The following table gives the mean nearest-neighbour distance and surface energy of 11 films that contain manganese. Every value in it was calculated with MACE-MPA-0 in MACE.

```
crystal,crystal structure,film,mean nearest-neighbour distance (Å),surface energy (J/m²)
NaMnSb(100),P4/nmm,4.3 Å,2.81,0.6
ZrMnInAu(110),P4mm,9.8 Å,2.78,0.9
MnFeTe2(11-20),P-3m1,4.1 Å,2.69,0.1
Mn2FeSn(100),Ama2,8.6 Å,2.59,1.3
LaMn2Ge2(101),I4/mmm,7.6 Å,2.53,1.2
MnNi(110),CsCl type,10.3 Å,2.49,1.7
Mn2Fe3(001),C2/m,13.3 Å,2.43,2.7
Mn2AlCo(110),F-43m,6.0 Å,2.43,2.0
VMnP(100),P4/nmm,3.5 Å,2.38,1.9
MnCo2Si(110),Heusler,3.9 Å,2.35,1.8
MnSi2(101),I4/mcm,5.4 Å,2.33,1.3
```

Of the crystals in the table, NaMnSb(100) has the largest mean nearest-neighbour distance (2.81 Å) and MnSi2(101) the smallest (2.33 Å). On the whole, crystals with a higher surface energy have a smaller mean nearest-neighbour distance, though the rule is not strict. Not every pair fits. For Mn2Fe3(001) and MnSi2(101) the surface energy is 2.7 J/m² and 1.3 J/m², the mean nearest-neighbour distance 2.43 Å and 2.33 Å, so Mn2Fe3(001) has the larger mean nearest-neighbour distance in spite of its higher surface energy.